Nitrogen interstitials: density of states near the Fermi level and maximum shift of a host atom

Values of density of states near the Fermi level and maximum shift of a host atom for 21 nitrogen interstitials follow. They were calculated with r2SCAN in VASP 6.6.1.

```
crystal    crystal structure                            defect  DOS within 0.4 eV of the Fermi level (states/eV per atom)  max. shift of a host atom (Å)
Mg14SiSb               P-6m2  N interstitial, cell of 33 atoms                                                      0.337                            0.2
ZrN                rock salt  N interstitial, cell of 33 atoms                                                      0.316                            0.3
Al4Ga2PN5               P3m1  N interstitial, cell of 37 atoms                                                      0.076                            0.9
WMo3N4                 P-3m1  N interstitial, cell of 33 atoms                                                      0.364                            0.5
NbN                NiAs type  N interstitial, cell of 37 atoms                                                      0.177                            0.6
Ta2Si                 I4/mcm  N interstitial, cell of 25 atoms                                                      0.507                            0.1
Hf2TiC3                P-3m1  N interstitial, cell of 25 atoms                                                      0.181                            0.2
Al5Ni2              P6_3/mmc  N interstitial, cell of 29 atoms                                                      0.316                            0.1
ZrNbCN                  P3m1  N interstitial, cell of 37 atoms                                                      0.232                            0.2
CsO2                  I4/mmm  N interstitial, cell of 25 atoms                                                      1.235                            1.4
TiAl6W                  C2/m  N interstitial, cell of 25 atoms                                                      0.303                            0.1
HfBe2                 P6/mmm  N interstitial, cell of 37 atoms                                                      0.461                            0.2
Zr3HfCN3                 R3m  N interstitial, cell of 33 atoms                                                      0.257                            0.2
TaVC2                 P4/mmm  N interstitial, cell of 33 atoms                                                      0.424                            0.4
Ti3TaSi4                Pmmm  N interstitial, cell of 33 atoms                                                      0.524                            0.3
YB6                    Pm-3m  N interstitial, cell of 29 atoms                                                      0.144                            0.4
NbB2                  P6/mmm  N interstitial, cell of 25 atoms                                                      0.303                            0.3
GaIn2Te3               P-3m1  N interstitial, cell of 25 atoms                                                      0.378                            0.9
AlIn3PN3                P3m1  N interstitial, cell of 33 atoms                                                      0.124                            1.0
Ta5Si3              P6_3/mcm  N interstitial, cell of 33 atoms                                                      0.434                            0.1
HfH2                  I4/mmm  N interstitial, cell of 25 atoms                                                      0.238                            0.2
```

At 1.235 states/eV per atom, the density of states near the Fermi level of the N interstitial in CsO2 is the highest density of states near the Fermi level in the table. At 0.076 states/eV per atom, that of the N interstitial in Al4Ga2PN5 is the lowest density of states near the Fermi level. The density of states near the Fermi level does not follow the maximum shift of a host atom in any clear way here.